Given below are mean nearest-neighbour distance and density of 13 crystals that contain gallium, as calculated with PBE using VASP. Mean atomic masses are taken from the formulas, not from the calculations.

```
crystal     structure  mean nearest-neighbour distance (Å)  mean atomic mass (u)  density (g/cm³)
Zr3TiAl3Ga         Pm                               2.8963                  59.0              5.3
GaAuBi2          P3m1                               2.7879                 171.2              8.6
Ga4SbAs2P        Amm2                               2.4640                  72.7              4.9
Ga2TeS         Pmn2_1                               2.4336                  74.8              4.3
AlGa3As2P2       Amm2                               2.4176                  56.0              4.2
LaScGaN3         P3m1                               2.2965                  49.3              6.2
Al2GaBP4           Cm                               2.2046                  32.3              2.9
Ga4P3N             Cm                               2.1895                  48.2              4.4
Y2Sc3GaN6          R3                               2.0984                  38.9              4.4
Ga3AsN2         I-4m2                               2.0952                  52.0              5.7
YAlGa2N4        I-4m2                               2.0404                  38.9              5.8
AlGa2PN2        I-4m2                               2.0372                  37.6              4.5
Al2GaN3          Cmcm                               1.9025                  27.6              4.4
```

Where the mean atomic mass is higher, the mean nearest-neighbour distance is usually larger as well. Compare Ga3AsN2 (mean atomic mass 52.0 u, mean nearest-neighbour distance 2.0952 Å) with Al2GaBP4 (mean atomic mass 32.3 u, mean nearest-neighbour distance 2.2046 Å). Ga3AsN2 has the higher mean atomic mass, yet the smaller mean nearest-neighbour distance. Zr3TiAl3Ga has the largest mean nearest-neighbour distance in the table, at 2.8963 Å. Al2GaN3 has the smallest, at 1.9025 Å.